Computed formation energy and mean nearest-neighbour distance across crystals that contain arsenic

Calculations with VASP at the PBEsol level have now been completed for 10 crystals that contain arsenic, and the table gives their formation energy and mean nearest-neighbour distance. Only the mean atomic mass does not come from the calculations, since it follows directly from the formula.

| crystal | structure | formation energy (eV/atom) | mean atomic mass (u) | mean nearest-neighbour distance (Å) |
|---|---|---|---|---|
| Cu3AsS3 | R3c | −0.1781 | 52 | 2.2319 |
| AlIn3SbAs3 | Pmm2 | −0.1882 | 90 | 2.5736 |
| Ga3As2P | Cm | −0.3385 | 65 | 2.3933 |
| AlIn7Sb3As2P3 | Pm | −0.1391 | 90 | 2.5635 |
| TaAs | I4_1md | −0.5960 | 128 | 2.5967 |
| Ga4InSb4As | R3m | −0.1068 | 96 | 2.6293 |
| Al6As4PN | Pmm2 | −0.5006 | 42 | 2.2449 |
| NiAsS | Immm | −0.1213 | 55 | 2.2583 |
| AlGa2As3 | Cc | −0.3511 | 65 | 2.4528 |
| TiAsTe | Immm | −0.7652 | 83 | 2.6880 |

Crystals with a higher mean atomic mass mostly have a larger mean nearest-neighbour distance as well, though not in every case. For TaAs and TiAsTe, things go the other way: TaAs leads in mean atomic mass with 128 u against 83 u, but its mean nearest-neighbour distance is smaller, at 2.5967 Å compared with 2.6880 Å. For mean nearest-neighbour distance, the range runs from 2.2319 Å for Cu3AsS3 up to 2.6880 Å for TiAsTe.